Listed below are 12 crystals that contain gallium with their minimum optical phonon frequency and density, all calculated with PBEsol in the unnamed plane-wave code.

| crystal | structure | min. optical phonon at Γ (cm⁻¹) | density (g/cm³) |
|---|---|---|---|
| Ga4PN3 | P-43m | 148.9 | 5.47 |
| Sc2GaIn2N5 | Cm | 112.9 | 6.69 |
| AlGa3PN3 | P3m1 | 69.2 | 4.93 |
| Ga2SbP | R3m | 54.5 | 5.01 |
| Ga6Sb3As2P | Pm | 42.0 | 5.33 |
| AlGaInSb3 | Imm2 | 41.0 | 5.20 |
| GaIn3Sb4 | Cm | 31.8 | 5.66 |
| TaGaCd2As4 | Pmm2 | 29.8 | 6.30 |
| Sc3GaInN5 | Imm2 | 25.2 | 5.82 |
| LaGaGe | I4_1md | -37.7 | 6.91 |
| AlGa2C2 | I4/mmm | -64.5 | 5.29 |
| GaAlN2 | P-6m2 | -281.8 | 4.95 |

Comparing density with minimum optical phonon frequency across the entries reveals no clear pattern. For Ga2SbP and GaAlN2, the density hardly differs (5.01 g/cm³ against 4.95 g/cm³), while the minimum optical phonon frequency does (54.5 cm⁻¹ against -281.8 cm⁻¹). Sign convention: a negative value in the phonon frequency column marks an imaginary mode, and such a mode means the structure is unstable in this form.